Minimum direct gaps across crystals of three elements

For 8 crystals of three elements, minimum direct gaps were calculated with AM05 using SIESTA. The results are tabulated below. The crystal structures were relaxed beforehand with PBEsol. The mean atomic mass is not a calculated result but follows from the formula.

| crystal | structure | minimum direct gap (eV) | mean atomic mass (u) |
|---|---|---|---|
| YAlO3 | R-3c | 5.101 | 32.8 |
| ZrSiO4 | P2 | 4.646 | 30.6 |
| LiInSe2 | I-42d | 1.747 | 69.9 |
| LiAlH4 | P-43m | 5.195 | 6.3 |
| Sc3In2N5 | R-3m | 1.158 | 43.5 |
| Ga2AsP | Cm | 1.080 | 61.3 |
| AlGaO3 | R32 | 4.093 | 28.9 |
| HfZnN2 | I4_1/amd | 1.612 | 68.0 |

Crystals with a larger minimum direct gap mostly have a lower mean atomic mass. Against this tendency, YAlO3 has a larger minimum direct gap than AlGaO3 (5.101 eV against 4.093 eV) and still a higher mean atomic mass (32.8 u against 28.9 u). The mean minimum direct gap is 4.796 eV for the 3 crystals that contain aluminium and 2.049 eV for the remainder.